## Crystals that contain carbon: density of states near the Fermi level, net spin moment per atom and degree of spin polarisation near the Fermi level

The calculations used RPBE as implemented in VASP. They were carried out for 6 crystals that contain carbon. The table gives the resulting density of states near the Fermi level, net spin moment per atom and degree of spin polarisation near the Fermi level. The geometries come from a prior relaxation with PBE. The mean atomic mass was taken from the formula. The calculations do not affect it.

| crystal | DOS within 0.2 eV of the Fermi level (states/eV per atom) | net moment per atom (μB) | degree of spin polarisation (%) | mean atomic mass (u) |
|---|---|---|---|---|
| Fe4C (Pm-3m) | 1.1 | 1.64 | 69 | 47.1 |
| V3Ga2Fe3C2 (P-4m2) | 0.9 | 0.48 | 30 | 48.4 |
| Cr3Ga2Fe3C2 (P-4m2) | 0.8 | 0.75 | 32 | 48.7 |
| Mn3Ga2Fe3C2 (P-4m2) | 0.8 | 0.88 | 31 | 49.6 |
| Nb3Ga2Fe3C2 (P-4m2) | 0.7 | 0.55 | 48 | 61.0 |
| Ga2Fe3Mo3C2 (P-4m2) | 0.8 | 0.51 | 27 | 61.9 |

In most pairs of crystals, the one with the higher degree of spin polarisation near the Fermi level also has the larger net spin moment per atom. Compare Nb3Ga2Fe3C2 with Mn3Ga2Fe3C2. Nb3Ga2Fe3C2 has the higher degree of spin polarisation near the Fermi level of the two, 48 % against 31 %. Its net spin moment per atom is still smaller, 0.55 μB against 0.88 μB. This pair is an exception. Fe4C has the largest net spin moment per atom of the table, 1.64 μB. V3Ga2Fe3C2 has the smallest, 0.48 μB.

Limitation: the calculations say nothing about whether the crystals can be made. Some exist only on paper.